### The maximum shift of a host atom, maximum gap near the Fermi level and defect formation energy of point defects in crystals that contain lithium

Using the unnamed code at the r2SCAN level, we have calculated the maximum shift of a host atom, maximum gap near the Fermi level and defect formation energy of 10 point defects in crystals that contain lithium, and the table below sets them side by side.

```
crystal          crystal structure                                      defect  max. shift of a host atom (Å)  max. gap near the Fermi level (eV)  defect formation energy (eV)
Li4Nb3Mn3Te2O16                 Cm  Li vacancy (site 1 of 4), cell of 27 atoms                           0.19                               0.793                         2.313
Li2TaNbO6                       R3           Li interstitial, cell of 41 atoms                           0.43                               3.630                        −0.367
Li3Al2GaO6                    C2/m         Ga-on-Al antisite, cell of 48 atoms                           0.06                               6.024                         3.206
Li2S                  antifluorite                 S vacancy, cell of 47 atoms                           0.01                               2.188                         5.319
Na3LiAl4O8                      C2  Na vacancy (site 2 of 2), cell of 31 atoms                           0.26                               4.609                         4.651
NaLi3H4                      Pm-3m                Na vacancy, cell of 31 atoms                           0.11                               4.091                         3.323
Li3BiO4                       P2/c   O vacancy (5-fold site), cell of 31 atoms                           0.32                               1.038                         2.396
LiNbO2                    P6_3/mmc         Li-on-Nb antisite, cell of 32 atoms                           0.07                               0.277                         2.181
LiHO                             –         Li vacancy, sheet, cell of 23 atoms                           0.18                               4.396                         5.508
LiAlO2                        R-3m                Al vacancy, cell of 63 atoms                           0.10                               6.866                        12.661
```

In most cases, a crystal with a higher defect formation energy also has a larger maximum gap near the Fermi level, though this should be read as a tendency rather than a strict rule. The tendency does not hold for the S vacancy in Li2S and the Ga-on-Al antisite in Li3Al2GaO6. With a higher defect formation energy (5.319 eV against 3.206 eV), the S vacancy in Li2S still has a smaller maximum gap near the Fermi level (2.188 eV against 6.024 eV). The maximum gap near the Fermi level ranges from 0.277 eV for the Li-on-Nb antisite in LiNbO2 up to 6.866 eV for the Al vacancy in LiAlO2.

We treat the defects as neutral, with energies that refer to exchanging atoms with the pure elements.